**The ionisation energy and band gap of films that contain oxygen**

Below are calculated ionisation energy and band gap for 19 films that contain oxygen. The calculations used r2SCAN and ran in the unnamed plane-wave code. Before these calculations, the structures had been relaxed with PBEsol.

| crystal | crystal structure | film | ionisation energy (eV) | band gap (eV) |
|---|---|---|---|---|
| Ca4Bi2O(100) | I4/mmm | 9.4 Å | 3.080 | 0.382 |
| NaCoO2(11-20) | R-3m | 8.7 Å | 3.511 | 0.475 |
| AlIn2Cu3O6(010) | C2/m | 4.7 Å | 4.165 | 0.431 |
| MgZn2CuO4(110) | – | 8 Å, Mg at the surface | 4.864 | 1.359 |
| LaCoO3(11-20) | R-3c | 5.4 Å | 4.915 | 0.478 |
| Mg3ZnO4(110) | P4/mmm | 8.5 Å | 4.962 | 3.034 |
| Cu2O(111) | Pn-3m | 4.9 Å | 5.236 | 0.983 |
| TiSiN2O(010) | Cc | 8.7 Å | 5.271 | 2.099 |
| Ag2O(111) | Pn-3m | 5.4 Å | 5.391 | 0.895 |
| ScZnInO4(11-20) | R3m | 6.8 Å | 5.673 | 2.356 |
| MgZn3O4(010) | Cm | 4.9 Å | 5.960 | 2.333 |
| MgGaInO4(11-20) | R3m | 5.0 Å | 6.033 | 2.126 |
| Sr2ZrHfO6(100) | I4/m | 8.6 Å | 6.106 | 4.199 |
| Zn2Sn2SO5(001) | – | 12 Å, S at the surface | 6.213 | 0.653 |
| ScZnAlO4(11-20) | R3m | 6.4 Å | 6.357 | 3.746 |
| YAlO3(11-20) | R-3c | 5.3 Å | 6.620 | 4.662 |
| GaInO3(100) | – | 13 Å, In at the surface | 7.024 | 2.473 |
| TiO2(110) | – | 12 Å, O at the surface | 7.082 | 2.672 |
| HfGeO4(001) | I4_1/a | 10.5 Å | 7.907 | 4.426 |

YAlO3(11-20) has the largest band gap in the table, at 4.662 eV. Ca4Bi2O(100) has the smallest, at 0.382 eV. As a rule, the ionisation energy goes up with the band gap. It is a tendency, not a law. Mg3ZnO4(110) and Zn2Sn2SO5(001) go against the trend. The band gap is 3.034 eV for Mg3ZnO4(110) and 0.653 eV for Zn2Sn2SO5(001). But the ionisation energy is 4.962 eV for Mg3ZnO4(110) and 6.213 eV for Zn2Sn2SO5(001), so it is lower for Mg3ZnO4(110). The same happens with Sr2ZrHfO6(100) and GaInO3(100). Of the two, Sr2ZrHfO6(100) has the larger band gap (4.199 eV against 2.473 eV). Its ionisation energy, though, is lower: 6.106 eV against 7.024 eV. On average, the band gap is 0.924 eV for the 3 crystals that contain copper, and 2.313 eV for the others.